For 9 crystals that contain silicon, the basal-plane Drude plasma energy and basal-plane product of resistivity and mean free path come from calculations with r2SCAN in the unnamed code. The table collects them.

```
crystal,structure,basal-plane Drude plasma energy (eV),basal-plane product of resistivity and mean free path (×10⁻¹⁶ Ω m²)
Ti3MoSi2,P-3m1,3.1,16.1
MoSiC2,R3m,3.4,15.6
HfNi2Si2,I4/mmm,4.8,11.9
WSiC2,R3m,3.9,13.4
NbSiC2,R3m,3.8,15.4
VSiC2,R3m,3.2,17.0
TaNi2Si2,I4/mmm,3.8,14.7
NbNi2Si2,I4/mmm,3.3,16.3
ZrNi2Si2,I4/mmm,4.7,11.7
```

In general, a larger basal-plane product of resistivity and mean free path goes with a lower basal-plane Drude plasma energy. HfNi2Si2 and ZrNi2Si2 break the tendency. With 11.9 ×10⁻¹⁶ Ω m², HfNi2Si2 has a larger basal-plane product of resistivity and mean free path than ZrNi2Si2, which has 11.7 ×10⁻¹⁶ Ω m². Yet the basal-plane Drude plasma energy of HfNi2Si2, 4.8 eV, is higher than that of ZrNi2Si2, 4.7 eV. The basal-plane Drude plasma energy ranges from 3.1 eV for Ti3MoSi2 to 4.8 eV for HfNi2Si2.